We calculated the minimum direct gaps for 11 crystals of space group R3m, using HSE06 in PySCF, and collected the results in the table that follows. All crystal structures had been relaxed with r2SCAN before these calculations were run. The mean atomic mass column is different from the others, since it comes straight from the formula rather than from any calculation.

```
crystal,minimum direct gap (eV),mean atomic mass (u)
Si2GeSn,0.50,62
In2AsP,0.56,84
InCdAsS,0.66,84
Al2SbP,1.05,52
CdPbTeSe,1.26,132
B2SbAs,1.89,55
BaTiO3,4.04,47
KNbO3,4.54,36
KClO3,6.69,25
RbClO3,6.85,34
CsClO3,7.00,43
```

If you run down the column, CsClO3 has the largest minimum direct gap at 7.00 eV, and Si2GeSn has the smallest at 0.50 eV. Looking across the table, a larger minimum direct gap tends to come with a lower mean atomic mass. The tendency does not hold for every pair. CdPbTeSe has the larger minimum direct gap (1.26 eV against 0.50 eV for Si2GeSn), yet its mean atomic mass of 132 u is higher than that of Si2GeSn, at 62 u. Comparing CsClO3 with KClO3 gives another case that breaks the pattern, since CsClO3 has the larger minimum direct gap, 7.00 eV compared with 6.69 eV, and yet its mean atomic mass of 43 u is higher than the 25 u of KClO3. Take KClO3 6.69 eV, RbClO3 6.85 eV, CsClO3 7.00 eV: only one element changes, down its group, and the minimum direct gap climbs steadily along the way.